The table below lists the outward shift of the neighbours and density of states near the Fermi level of 17 point defects in crystals that contain iridium, calculated with PBEsol in VASP 6.6.1.

| crystal | crystal structure | defect | mean outward shift of neighbours (Å) | DOS within 0.4 eV of the Fermi level (states/eV per atom) |
|---|---|---|---|---|
| AlIr | CsCl type | Ir-on-Al antisite, cell of 32 atoms | 0.05 | 0.362 |
| PtIrSi2 | Pmc2_1 | Ir vacancy, cell of 31 atoms | −0.05 | 0.206 |
| YIr2 | cubic Laves | Ir vacancy, cell of 23 atoms | 0.01 | 0.723 |
| Al4Ir2Ru2Mo | P3m1 | Ru-on-Ir antisite (next to 7 Al and 1 Ru), cell of 36 atoms | −0.01 | 0.740 |
| TiIrSi2 | P2_1/m | Ti-on-Si antisite (6-fold site), cell of 32 atoms | 0.08 | 0.552 |
| TiIrO4 | P-42_1m | Ti vacancy, cell of 23 atoms | 0.14 | 0.551 |
| Ti3IrSi4 | Pm | Si-on-Ir antisite, cell of 32 atoms | −0.01 | 0.559 |
| Be2AlGaIr4 | R-3m | Be-on-Ga antisite, cell of 32 atoms | −0.06 | 0.399 |
| Nb3Ir | Pm-3n | Ir-on-Nb antisite, cell of 32 atoms | −0.01 | 0.788 |
| IrO2 | rutile | O vacancy, cell of 23 atoms | −0.13 | 0.476 |
| IrMoO5 | Amm2 | Ir vacancy, cell of 27 atoms | 0.10 | 0.274 |
| Cu6RhIr | P-6m2 | Rh-on-Cu antisite (site 1 of 2), cell of 24 atoms | 0.02 | 0.896 |
| Al3CuIrMo3 | P3m1 | Cu-on-Al antisite (next to 3 Al, 3 Cu, 1 Ir and 4 Mo), cell of 32 atoms | −0.03 | 0.586 |
| Zr2Ir | I4/mcm | Zr-on-Ir antisite, cell of 24 atoms | 0.07 | 1.170 |
| V3Ir | Pm-3n | V-on-Ir antisite, cell of 32 atoms | −0.02 | 0.806 |
| SrIrP | P2_13 | P vacancy, cell of 23 atoms | −0.61 | 0.426 |
| Ir6Ru | C2/m | Ir vacancy (next to 10 Ir and 2 Ru), cell of 27 atoms | −0.02 | 0.953 |

The density of states near the Fermi level ranges from 0.206 states/eV per atom for the Ir vacancy in PtIrSi2 up to 1.170 states/eV per atom for the Zr-on-Ir antisite in Zr2Ir. In this table, the outward shift of the neighbours and the density of states near the Fermi level show no clear relation to each other.